**Crystals of space group P-4m2: volume per atom and density**

For 10 crystals of space group P-4m2, the volume per atom and density were calculated with r2SCAN in the unnamed code. The values are given below. Mean atomic masses are taken from the formulas, not from the calculations.

| crystal | volume per atom (Å³) | density (g/cm³) | mean atomic mass (u) |
|---|---|---|---|
| ZnHgO2 | 14.4 | 8.6 | 74 |
| B2BiP | 15.6 | 7.0 | 65 |
| ZnSnN2 | 13.7 | 6.4 | 53 |
| Ga3InN4 | 12.3 | 6.4 | 48 |
| In4Sb3As | 33.5 | 5.6 | 112 |
| Ga3InAs4 | 24.1 | 5.4 | 78 |
| Ga4SbAs3 | 24.2 | 5.4 | 78 |
| CdP2C | 16.3 | 4.7 | 47 |
| MgGeSb2 | 31.5 | 4.5 | 85 |
| Ga3InP4 | 21.5 | 4.3 | 56 |

The volume per atom ranges from 12.3 Å³ for Ga3InN4 to 33.5 Å³ for In4Sb3As. As a rule, the mean atomic mass rises with the volume per atom in this table. An exception is CdP2C: its volume per atom is larger than that of ZnHgO2 (16.3 Å³ against 14.4 Å³), yet its mean atomic mass is lower (47 u against 74 u). The 3 crystals that contain antimony have a mean volume per atom of 29.7 Å³, the others one of 16.8 Å³.